Results for films with (11-20) faces, electron affinity and ionisation energy

The table lists the electron affinity and ionisation energy of 11 films with (11-20) faces. All values were calculated with PBEsol+D3 in SIESTA 5.4.2. The crystal structures were relaxed beforehand with PBEsol. This is a different method.

| crystal | crystal structure | film | electron affinity (eV) | ionisation energy (eV) |
|---|---|---|---|---|
| GaBiO3(11-20) | R3c | 8.3 Å | 4.108 | 6.37 |
| GaAlN2(11-20) | P3m1 | 9.4 Å | 3.431 | 5.82 |
| Al4GaP5(11-20) | R3m | 5.8 Å | 5.096 | 5.40 |
| AlIn3P4(11-20) | P3m1 | 8.1 Å | 3.600 | 5.38 |
| Ga5As3P2(11-20) | R3m | 3.9 Å | 3.580 | 5.27 |
| BeSiP2(11-20) | – | 11 Å, P at the surface | 5.058 | 5.17 |
| B2PN(11-20) | – | 7 Å, P at the surface | 4.848 | 4.93 |
| GaSb(11-20) | wurtzite | 6.5 Å | 4.356 | 4.87 |
| Al3Ga2Sb4As(11-20) | R3m | 8.6 Å | 4.018 | 4.73 |
| Mg3ZnS4(11-20) | R-3m | 5.5 Å | 4.001 | 4.29 |
| Mg3P2(11-20) | P-3m1 | 12.4 Å | 3.188 | 4.16 |

A clear link between ionisation energy and electron affinity is not seen here. Compare Al4GaP5(11-20) and AlIn3P4(11-20). Their ionisation energy is close (5.40 eV, 5.38 eV). Their electron affinity clearly differs (5.096 eV, 3.600 eV). At the top of the range in electron affinity stands Al4GaP5(11-20), with 5.096 eV. At the bottom stands Mg3P2(11-20), with 3.188 eV.